**Calculated net spin moment per atom and band gap on the k-point mesh for crystals that contain thallium**

This table collects calculated net spin moment per atom and band gap on the k-point mesh for 11 crystals that contain thallium. The method throughout is PBE+U, and the program is VASP. A gap below 0.1 eV counts as zero.

```
crystal	structure	net moment per atom (μB)	gap on the k-point mesh (eV)
La2TlCoO6	P2_1/c	0.0	1.0
Tl2Co2O3	P4_32_12	0.0	0.8
Ca2Tl2FeO6	Cmce	0.0	0.0
Cs2VTlF6	R-3m	0.2	2.6
SrMnTlO4	P2_12_12_1	0.3	1.5
VTl2NiO4	Imma	0.4	0.0
MnTl2Ge2O6	Fdd2	0.5	2.4
GdTlMo2O8	P4/nnc	0.6	3.8
GdTl2Pd9	R-3m	0.6	0.0
Eu7Tl3C2	Cmmm	4.2	0.0
Eu4TlIr	F-43m	4.8	0.0
```

The band gap on the k-point mesh does not follow the net spin moment per atom in any clear way across the crystals listed.